Change in volume per atom and distance to the site's neighbours for a set of point defects in crystals that contain aluminium

For 10 point defects in crystals that contain aluminium, the change in volume per atom and distance to the site's neighbours were calculated with SevenNet at the SevenNet-0 level and are given in the table.

```
crystal     crystal structure                                            defect  change in volume (%)  mean distance to neighbours (Å)
AlGaInBSb4                 Cm                        Ge-doped, cell of 32 atoms                   0.4                            2.786
LaAl3Au                  I4mm                        Zn-doped, cell of 25 atoms                  -0.1                            2.657
AlBSb2                  P-4m2                        Si-doped, cell of 32 atoms                   2.4                            2.630
AlInSbP                  Pmm2                        Zn-doped, cell of 32 atoms                  -1.7                            2.563
GaAl3N4                  P3m1                         S-doped, cell of 32 atoms                   4.0                            2.204
AlBPN                    P3m1                        Zn-doped, cell of 36 atoms                   2.5                            2.197
ScAl2GaN4                  Pm  12.5% O, +1.6% biaxial strain in the (001) plane                   0.8                            2.053
ScAlN2                     Cm                        Si-doped, cell of 36 atoms                   0.0                            2.053
Al4Ga4P3N5                 Pm                                             10% C                   0.2                            2.000
KAlGeO4                  P31c                         V-doped, cell of 42 atoms                   0.9                            1.804
```

A clear trend of the change in volume per atom with the distance to the site's neighbours is not found for these crystals. For Zn-doped LaAl3Au and Si-doped AlBSb2, the distance to the site's neighbours is nearly the same (2.657 Å, 2.630 Å), whereas the change in volume per atom is -0.1 % for Zn-doped LaAl3Au and 2.4 % for Si-doped AlBSb2. The change in volume per atom is largest for S-doped GaAl3N4 (4.0 %) and smallest for Zn-doped AlInSbP (-1.7 %).